### Defect formation energy and density of states near the Fermi level of carbon vacancies

This table brings together 10 carbon vacancies and their defect formation energy and density of states near the Fermi level. The numbers come from r2SCAN calculations run in the unnamed plane-wave code.

| crystal | crystal structure | defect | defect formation energy (eV) | DOS within 0.4 eV of the Fermi level (states/eV per atom) |
|---|---|---|---|---|
| Ti7TaC4 | R3m | C vacancy (next to 6 Ti), cell of 23 atoms | 3.23 | 0.684 |
| Ti3VSi2C2 | P3m1 | C vacancy (next to 6 Ti), cell of 31 atoms | 2.96 | 0.528 |
| TiTaC | Imma | C vacancy (next to 2 Ta and 4 Ti), cell of 23 atoms | 2.82 | 0.659 |
| HfWCN | P3m1 | C vacancy, cell of 35 atoms | 2.54 | 0.377 |
| Hf2CN | C2/m | C vacancy, cell of 31 atoms | 2.28 | 0.229 |
| Hf5NbC6 | P-3m1 | C vacancy (site 1 of 3), cell of 47 atoms | 1.93 | 0.215 |
| HfTa2Nb2C5 | Cm | C vacancy (site 1 of 5), cell of 29 atoms | 0.78 | 0.316 |
| Ge3C | P2/m | C vacancy, cell of 31 atoms | 0.38 | 0.187 |
| Si2GeSnC2 | I-4m2 | C vacancy, cell of 29 atoms | 0.16 | 0.178 |
| In2CN | R-3m | C vacancy, cell of 27 atoms | -3.29 | 0.286 |

Looking down the defect formation energy column, the largest value belongs to the C vacancy in Ti7TaC4 (3.23 eV) and the smallest to the C vacancy in In2CN (-3.29 eV). If you sort the crystals by density of states near the Fermi level, the defect formation energy generally climbs along with it, if not at every single step. Not every crystal fits, though. The C vacancy in HfTa2Nb2C5 has a higher density of states near the Fermi level than the C vacancy in Hf2CN (0.316 states/eV per atom against 0.229 states/eV per atom), yet a lower defect formation energy (0.78 eV against 2.28 eV). Comparing the C vacancy in In2CN with the C vacancy in Hf5NbC6 gives a further exception. Although the C vacancy in In2CN has the higher density of states near the Fermi level of the two (0.286 states/eV per atom versus 0.215 states/eV per atom), its defect formation energy is lower: -3.29 eV for the C vacancy in In2CN and 1.93 eV for the C vacancy in Hf5NbC6.

All defects here are neutral. Their energies refer to atoms exchanged with the pure elements.